Maximum atomic spin moment and volume per atom of crystals that contain gallium

We calculated the maximum atomic spin moment and volume per atom of 8 crystals that contain gallium with rVV10, using the unnamed plane-wave code, and collected the results in the table.

```
crystal	structure	max. spin moment of an atom (μB)	volume per atom (Å³)
Ga2Fe2Se5	P-3m1	2.955	22.4
CrGaS2Br2	Pmm2	2.657	23.2
Ga2Fe2Te5	P-3m1	2.632	27.7
TiAl2GaSb4	P-4m2	0.814	31.0
TiAl2GaSb2As2	P-4m2	0.728	27.4
TiAl2GaAs4	P-4m2	0.720	24.3
TiGaS2Br2	Pmm2	0.644	23.8
TiGaCl6	R3	0.628	23.9
```

In this table, volume per atom and maximum atomic spin moment show no clear relation. Take the 3 crystals that contain aluminium. Their mean volume per atom is 27.6 Å³, against 24.2 Å³ for the others. With 27.7 Å³ and 27.4 Å³, Ga2Fe2Te5 and TiAl2GaSb2As2 are close in volume per atom, yet their maximum atomic spin moment is quite different, 2.632 μB and 0.728 μB.